For 9 crystals that contain cadmium, the band gap and density given below were obtained from revPBE+D3 calculations performed with SIESTA.

```
crystal                    band gap (eV)  density (g/cm³)
ZnBe2CdTe3Se (Cm)                    1.9              5.5
CdHgS2 (R3m)                         0.5              6.1
CsRbCd2F6 (Fm-3m)                    3.4              4.8
CdS (zinc blende)                    1.4              4.9
HgCdSe2 (R3m)                        0.0              6.7
ZnCdTe2 (P-4m2)                      1.1              5.6
ZnBe2CdSe4 (Cm)                      2.2              5.2
Zn3CdTe4 (Pm)                        1.2              5.5
CsCdF3 (cubic perovskite)            3.4              5.1
```

The data indicate an inverse tendency: where the band gap is larger, the density is mostly lower. One departure from the trend involves ZnBe2CdSe4 and CdS: ZnBe2CdSe4 has the larger band gap of the two (2.2 eV versus 1.4 eV) but the higher density (5.2 g/cm³ versus 4.9 g/cm³). The highest density in the table is that of HgCdSe2, at 6.7 g/cm³, whereas CsRbCd2F6, at 4.8 g/cm³, has the lowest.